# Distance to the site's neighbours and change in volume per atom for point defects in crystals that contain hafnium

Here is what I got for 17 point defects in crystals that contain hafnium. The table lists their distance to the site's neighbours and change in volume per atom, all calculated with PET-MAD-S 1.6 in UPET.

```
crystal    crystal structure                                          defect  mean distance to neighbours (Å)  change in volume (%)
HfWO4                   Cmmm   25% Sb, −1% biaxial strain in the (001) plane                           2.2356                 3.191
Hf4CN3                 Pm-3m                                           25% P                           2.4346                 3.135
ZrHfCN                   R3m                      Pb-doped, cell of 28 atoms                           2.5033                 2.594
Hf3Nb3C5                  Cm                                           20% B                           2.2928                 1.648
HfTi3N4                 Cmmm                                           25% O                           2.2594                 0.952
HfSnO4                  Cmmm  6.25% F, +3% biaxial strain in the (001) plane                           2.2382                 0.894
Zr3HfN4                 R-3m                      Sn-doped, cell of 32 atoms                           2.2991                 0.818
Hf2Ti3CN4               R-3m                      Nb-doped, cell of 40 atoms                           2.2055                 0.485
ZrHf2N2                  R3m                       C-doped, cell of 35 atoms                           2.2769                 0.379
HfTiO4                  Pmma                                        12.5% Pd                           2.0258                 0.339
ZrHf2C2                 R-3m                      Sc-doped, cell of 35 atoms                           2.3951                 0.041
La2Hf3CN4               R-3m                                         8.33% O                           2.3288                 0.040
HfAl                  P4/mmm                                        6.25% Nb                           2.9291                -0.591
Zr2Hf3N5                R-3m                      Mo-doped, cell of 30 atoms                           2.2721                -0.820
ZrHfN2                 P-3m1                       V-doped, cell of 32 atoms                           2.2267                -1.464
HfN                rock salt                                           25% W                           2.2494                -3.769
HfNb2                  P-3m1                                          25% Mn                           3.0080                -5.468
```

HfNb2 with 25% Mn has the largest distance to the site's neighbours in the table at 3.0080 Å, and HfTiO4 with 12.5% Pd has the smallest distance to the site's neighbours at 2.0258 Å. In this set, the change in volume per atom and the distance to the site's neighbours don't seem to be connected in any obvious way. The 3 crystals that contain titanium have a mean distance to the site's neighbours of 2.1636 Å, the others one of 2.4064 Å.